I ran optB88-vdW calculations in SIESTA 5.4.2 for 9 crystals that contain sulfur and collected their volume per atom, density and band gap in the table below.

```
crystal,volume per atom (Å³),density (g/cm³),band gap (eV)
TaS2 (CdI2 type),19.4,6.980,0.00
W2Se3S (P2_1/m),20.8,8.459,0.93
CdZnS2 (P-3m1),21.9,4.576,1.04
ZrWTe2S2 (P-6m2),23.4,7.033,0.00
ZnCd3S4 (Cm),24.6,4.480,1.24
CdS (wurtzite),26.0,4.610,1.13
Tl2SnAs2S6 (P-3),26.8,4.905,0.79
Zr2Te2SeS (P3m1),27.6,5.496,0.00
Sb4SeS (P-3m1),28.8,5.753,0.00
```

On the whole, the band gap is smaller where the density is higher. One pair that does not fit is W2Se3S (density 8.459 g/cm³, band gap 0.93 eV) and Zr2Te2SeS (density 5.496 g/cm³, band gap 0.00 eV). The density of W2Se3S is higher, and still its band gap is larger. I get the highest density for W2Se3S, at 8.459 g/cm³, and the lowest density for ZnCd3S4, at 4.480 g/cm³.